Poisson's ratio, effective electron mass and mean nearest-neighbour distance of crystals that contain oxygen

These 6 crystals that contain oxygen are listed with their Poisson's ratio, effective electron mass and mean nearest-neighbour distance, which we calculated with r2SCAN in VASP.

```
crystal    structure  Poisson's ratio  electron mass (mₑ)  mean nearest-neighbour distance (Å)
Rb2NbBiO6      Fm-3m           0.2098               0.241                                2.195
GeO2          rutile           0.2646               0.258                                1.881
Sr2LuFeO6      Fm-3m           0.2773               0.873                                2.074
PtSnO4          P2/m           0.3087               0.618                                2.015
Nb2O5           C2/m           0.3262               0.654                                1.857
La2O3          P-3m1           0.3546               1.309                                2.435
```

A higher Poisson's ratio usually comes with a larger effective electron mass here, with some exceptions. PtSnO4 breaks this: its Poisson's ratio is higher than that of Sr2LuFeO6, 0.3087 against 0.2773, yet its effective electron mass is smaller, 0.618 mₑ against 0.873 mₑ. La2O3 has the largest effective electron mass in the table, 1.309 mₑ, while Rb2NbBiO6 has the smallest, 0.241 mₑ.